# Table of lattice parameter c, density of states at the Fermi level and mean nearest-neighbour distance for crystals of the WC type

This table gathers calculated lattice parameter c, density of states at the Fermi level and mean nearest-neighbour distance for 6 crystals of the WC type. The calculations were done in VASP with LDA.

| crystal | c (Å) | DOS at the Fermi level (states/eV per atom) | mean nearest-neighbour distance (Å) |
|---|---|---|---|
| NiCu | 4.0530 | 0.729 | 2.44 |
| ZnNi | 3.9496 | 0.693 | 2.47 |
| AgAu | 4.6893 | 0.303 | 2.84 |
| AgPd | 4.5790 | 0.452 | 2.76 |
| NiAg | 4.3035 | 0.884 | 2.64 |
| NiPt | 4.1542 | 1.771 | 2.59 |

AgAu has the largest mean nearest-neighbour distance here, 2.84 Å, while NiCu has the smallest mean nearest-neighbour distance, 2.44 Å. On the whole, the lattice parameter c goes up with the mean nearest-neighbour distance: where the mean nearest-neighbour distance is larger, the lattice parameter c tends to be larger too. ZnNi and NiCu go against this. Although ZnNi has the larger mean nearest-neighbour distance of the two, 2.47 Å against 2.44 Å, its lattice parameter c is smaller, 3.9496 Å against 4.0530 Å.